For 7 crystals that contain silicon, the minimum direct gap and effective electron mass were calculated with PBEsol, using GPAW, and the results are collected in the following table. Unlike the other columns, the mean atomic mass is obtained from the formula alone and was not calculated.

\begin{tabular}{lrrrr}
\hline
crystal & structure & minimum direct gap (eV) & mean atomic mass (u) & electron mass (mₑ) \\
\hline
Hf3SiO8 & I-42m & 4.79 & 57.6 & 1.3 \\
MgZnSi2O6 & R3 & 4.71 & 24.2 & 0.4 \\
ZrSiO4 & C2 & 5.00 & 30.6 & 0.7 \\
Si4GeSnN8 & P1 & 2.95 & 29.7 & 0.3 \\
ZrSiGe2O8 & C2 & 4.45 & 32.7 & 0.6 \\
SiO2 & Pccn & 5.59 & 20.0 & 0.5 \\
Si7Ge3 & R3m & 0.92 & 41.4 & 0.3 \\
\hline
\end{tabular}

A tendency can be seen in the table: where the effective electron mass is larger, the minimum direct gap is usually larger too. Exceptions do occur. For Hf3SiO8, an effective electron mass of 1.3 mₑ is found together with a minimum direct gap of 4.79 eV, and for SiO2, an effective electron mass of 0.5 mₑ together with a minimum direct gap of 5.59 eV. Thus Hf3SiO8 has the larger effective electron mass, but its minimum direct gap is smaller. For the 3 crystals that contain germanium, the effective electron mass averages 0.4 mₑ. The remaining crystals average 0.7 mₑ.